GPAW calculations with r2SCAN+D3(BJ) supplied the density of states near the Fermi level and Fermi velocity of the 11 crystals of two elements tabulated below. Structural relaxation preceded these calculations and was done with PBE.

| crystal | DOS within 0.2 eV of the Fermi level (states/eV per atom) | mean Fermi velocity (×10⁵ m/s) |
|---|---|---|
| AlSb (rock salt) | 0.55 | 8.7 |
| LaGa2 (P6/mmm) | 0.45 | 5.3 |
| HgPb (R-3m) | 0.44 | 10.4 |
| Al2Sn (Immm) | 0.42 | 14.8 |
| InHg (R-3m) | 0.42 | 12.3 |
| AlSb (Cmcm) | 0.36 | 7.8 |
| Al2Au (antifluorite) | 0.29 | 11.3 |
| InBi (P4/nmm) | 0.26 | 6.9 |
| ZnAg (CsCl type) | 0.24 | 14.6 |
| Be2B (antifluorite) | 0.24 | 10.2 |
| GaN (WC type) | 0.21 | 5.1 |

In this set the density of states near the Fermi level is highest for AlSb (rock salt) (0.55 states/eV per atom) and lowest for GaN (0.21 states/eV per atom). In this set, the density of states near the Fermi level does not follow the Fermi velocity in any recognizable way. Al2Sn and ZnAg have nearly the same Fermi velocity, 14.8 ×10⁵ m/s and 14.6 ×10⁵ m/s, but clearly different densities of states near the Fermi level, 0.42 states/eV per atom and 0.24 states/eV per atom.